**Formation energy and density of crystals of three elements from calculation**

We report the formation energy and density of 16 crystals of three elements. Each value was calculated with MACE-MPA-0, as implemented in MACE.

| crystal | structure | formation energy (eV/atom) | density (g/cm³) |
|---|---|---|---|
| Ti4C3N | Pm-3m | −1.1084 | 5.0 |
| Al5CoAg | Cm | −0.1308 | 4.7 |
| Mg3Te2Se | P-6m2 | −0.8753 | 4.5 |
| MnAl2B6 | R-3m | −0.1064 | 3.9 |
| GaNi7P2 | I4/mmm | −0.4528 | 7.6 |
| MnCd3Te4 | Pmm2 | −0.4092 | 5.2 |
| YAl2Ru3 | P6/mmm | −0.4122 | 7.3 |
| ZrHf3O8 | Pm-3m | −3.6066 | 9.5 |
| Fe3WSb4 | P2/m | 0.2197 | 9.3 |
| La5Sn3Cl | P6_3/mcm | −1.0766 | 6.4 |
| InAgS2 | Pna2_1 | −0.4399 | 4.7 |
| CsAlS2 | Fd-3m | −1.0740 | 2.8 |
| LuGaO3 | R-3c | −2.8052 | 8.9 |
| In2BN3 | P3m1 | 0.2266 | 6.2 |
| LuScSe3 | R-3c | −1.4974 | 5.6 |
| BiSb6As | R3m | 0.0148 | 6.6 |

Values of the density lie between 2.8 g/cm³, for CsAlS2, and 9.5 g/cm³, for ZrHf3O8. Ordering the crystals by formation energy does not produce a recognizable trend in the density. Although their formation energy is almost equal, at −1.0766 eV/atom for La5Sn3Cl and −1.0740 eV/atom for CsAlS2, the two differ clearly in density: 6.4 g/cm³ against 2.8 g/cm³. Averaged over the 4 crystals that contain aluminium, the density is 4.7 g/cm³, against 6.6 g/cm³ for the other crystals.